Computed band gaps of crystals that contain phosphorus

HSE06 calculations in VASP gave the band gaps listed here for 16 crystals that contain phosphorus. The structures used here came from an earlier relaxation with r2SCAN. Mean atomic masses were taken from the formulas and were not a result of the calculations.

| crystal | structure | mean atomic mass (u) | band gap (eV) |
|---|---|---|---|
| In4Sb3P | P-43m | 107 | 0.336 |
| In6As5P | Cm | 91 | 0.511 |
| In3As2P | Cmc2_1 | 88 | 0.753 |
| In3AsP2 | P3m1 | 80 | 0.970 |
| Cd2Cu2AsP | P-6m2 | 76 | 0.000 |
| Nb2AsP | P1 | 73 | 0.000 |
| ZnIn4P4S | R3m | 68 | 1.385 |
| AlIn3AsP3 | P3m1 | 67 | 1.412 |
| Ga3SbP2 | P3m1 | 65 | 0.530 |
| Al2In2AsP3 | R3m | 56 | 1.525 |
| ZnGeP2 | P-4m2 | 50 | 0.968 |
| Ga2PN | Pmn2_1 | 46 | 0.349 |
| Al8SbAs4PN2 | Fmm2 | 44 | 1.133 |
| Al7As3P4 | R3m | 38 | 1.922 |
| Al5B2P7 | R3m | 27 | 1.845 |
| LiMgP | half-Heusler | 21 | 2.166 |

The 5 crystals that contain aluminium had a mean band gap of 1.567 eV, the others one of 0.724 eV. In most pairs of crystals, the one with the higher mean atomic mass had the smaller band gap. Against this tendency, In3AsP2 had a higher mean atomic mass than Ga2PN (80 u and 46 u) but a larger band gap (0.970 eV and 0.349 eV).